**Density and mean nearest-neighbour distance in elemental crystals**

This table gives density and mean nearest-neighbour distance for 11 elemental crystals, all values calculated with LDA in VASP 6.6.1.

```
crystal  structure  density (g/cm³)  mean nearest-neighbour distance (Å)
S             Pbam             2.81                               2.0571
Y              fcc             5.03                               3.4619
As            Cmce             5.88                               2.4741
Sn             fcc             7.63                               3.3176
In        P6_3/mmc             7.73                               3.2656
Ce             fcc            10.16                               3.1874
Ru             fcc            12.73                               2.6515
Ta             fcc            16.84                               2.9332
Ta          I4/mmm            17.06                               2.7295
W              fcc            19.36                               2.8146
Pt            R-3m            21.73                               2.7310
```

The table shows no clear relation between density and mean nearest-neighbour distance. The mean nearest-neighbour distance ranges from 2.0571 Å for S to 3.4619 Å for Y.

Densities from LDA are usually slightly too high, because the volumes it gives are slightly smaller than measured.